The table below collects the calculated mean nearest-neighbour distance and formation energy of 15 crystals of space group R-3c, obtained with MACE-MPA-0 in MACE 0.3.16.

| crystal | mean nearest-neighbour distance (Å) | formation energy (eV/atom) |
|---|---|---|
| Zr3O | 2.288 | -1.446 |
| LiTaO3 | 2.000 | -2.864 |
| Cs6Br4O | 3.192 | -1.708 |
| Cs6Cl4O | 3.125 | -1.805 |
| GdAl7Au3 | 2.656 | -0.519 |
| BaMgC2O6 | 1.530 | -2.331 |
| Ba4PdO6 | 2.342 | -2.170 |
| AgAsO3 | 1.842 | -0.772 |
| LaLuO3 | 2.222 | -3.687 |
| Na3CuO2 | 2.103 | -1.186 |
| ZnGeO3 | 1.815 | -1.511 |
| Sr3ZnPtO6 | 2.192 | -2.154 |
| NdAlO3 | 2.013 | -3.414 |
| NaSr3IrO6 | 2.195 | -2.234 |
| AlBiO3 | 2.029 | -2.203 |

In this table the formation energy and the mean nearest-neighbour distance show no clear relation. With 3.192 Å, Cs6Br4O has the largest mean nearest-neighbour distance in the table, and BaMgC2O6 has the smallest, at 1.530 Å. As with any calculations of this type, they do not establish that all of these crystals can be made, and some exist only on paper.